Table of surface energy and work function for films with (110) faces

The surface energy and work function of 11 films with (110) faces are given in the table. All of them were obtained from calculations with PBEsol in Quantum ESPRESSO 7.5.

| crystal | crystal structure | film | surface energy (J/m²) | work function (eV) |
|---|---|---|---|---|
| BaCa(110) | CsCl type | 13.1 Å | 0.408 | 2.47 |
| In4Au(110) | Ccce | 8.3 Å | 0.625 | 4.02 |
| Fe2RuPb(110) | Heusler | 8.7 Å | 0.885 | 4.38 |
| Al7Cu(110) | Pmmm | 6.8 Å | 0.916 | 3.99 |
| ZrTiN2(110) | P4/mmm | 4.4 Å | 1.525 | 2.55 |
| RuO2(110) | I4_1/amd | 6.7 Å | 1.687 | 4.74 |
| CoNiSi4(110) | I4_1/amd | 3.8 Å | 1.757 | 4.73 |
| TaNb3(110) | Fm-3m | 4.6 Å | 2.404 | 4.55 |
| Fe3Co2Ni(110) | P4/mmm | 6.0 Å | 2.421 | 4.93 |
| Rh(110) | fcc | 5.3 Å | 2.988 | 4.84 |
| Mo(110) | bcc | 8.9 Å | 3.187 | 4.73 |

The surface energy and the work function mostly move together in this table, with a higher surface energy usually meaning a larger work function. The tendency does not hold for ZrTiN2(110) and In4Au(110). Although ZrTiN2(110) has a higher surface energy (1.525 J/m² against 0.625 J/m²), its work function (2.55 eV) is smaller than that of In4Au(110) (4.02 eV). The surface energy ranges from 0.408 J/m² for BaCa(110) up to 3.187 J/m² for Mo(110).